The table lists densities of states near the Fermi level for 13 crystals of three elements, calculated with PBEsol in FLEUR MaX-R8.1. The crystal structures had been relaxed with LDA before these calculations. The mean atomic mass requires no calculation, only the formula.

```
crystal      structure  DOS within 0.2 eV of the Fermi level (states/eV per atom)  mean atomic mass (u)
ZrGaIr4          F-43m                                                       0.97                   155
Pt4Si3Ge           R3m                                                       0.23                   117
TaNbRu6         P4/mmm                                                       1.10                   110
TaNiSi    half-Heusler                                                       0.70                    89
Cu5AgSn2            Pm                                                       0.27                    83
WMoSi4            C2/m                                                       0.08                    65
Ni2SiGe         Pmc2_1                                                       0.27                    55
ZrClF         P6_3/mmc                                                       0.95                    49
Ti4Si3Ge          Cmmm                                                       0.56                    44
Zn2CuO3           P3m1                                                       0.48                    40
Co2NiSi6          Immm                                                       0.21                    38
VFeO4             Cmmm                                                       0.67                    28
VCrO4             Cmmm                                                       0.34                    28
```

Across the table, mean atomic mass and density of states near the Fermi level vary without a clear relation.